### Computed density of states near the Fermi level, work function and maximum atomic spin moment of films with (001) faces

The following 13 films with (001) faces were calculated with PBE. The program was Quantum ESPRESSO 7.5. The table shows their density of states near the Fermi level, work function and maximum atomic spin moment.

```
crystal	crystal structure	film	DOS within 0.2 eV of the Fermi level (states/eV per atom)	work function (eV)	max. spin moment of an atom (μB)
VO2(001)	–	7 Å, V at the surface	0.5	4.82	0.742
Ni3Pt(001)	C2/c	7.3 Å	1.7	5.08	0.833
MgNiO2(001)	–	8 Å, Mg at the surface	0.1	3.46	1.485
Co3Cu2(001)	Immm	12.6 Å	1.0	4.44	1.743
Co3Ir2(001)	Immm	6.5 Å	1.6	4.93	1.825
MnB(001)	Pnma	6.2 Å	0.7	4.77	2.329
Fe3Ni2(001)	Immm	13.3 Å	0.9	4.41	2.697
Fe2Co3(001)	I4/mmm	21.2 Å	0.7	4.12	2.766
Fe2Ni(001)	I4/mmm	16.7 Å	0.9	4.62	2.854
Fe(001)	bcc	15.6 Å	1.1	3.93	2.979
Fe2NiO3(001)	–	13 Å, Fe at the surface	0.7	3.82	3.439
Mn3Co2O5(001)	–	11 Å, Co at the surface	0.6	3.81	3.644
Cs2Mo(001)	Pnma	6.3 Å	0.9	1.78	4.548
```

Of all entries, Cs2Mo(001) has the largest maximum atomic spin moment (4.548 μB). At the other end stands VO2(001), with 0.742 μB. Crystals with a larger work function tend to have a smaller maximum atomic spin moment. The rule is not strict. Compare Fe2Ni(001) and MgNiO2(001). The work function of Fe2Ni(001) is larger, at 4.62 eV against 3.46 eV. Yet its maximum atomic spin moment is larger: 2.854 μB against 1.485 μB. Take VO2(001), with a work function of 4.82 eV, and MnB(001), with 4.77 eV. The two are close. The maximum atomic spin moment, at 0.742 μB and 2.329 μB, is not.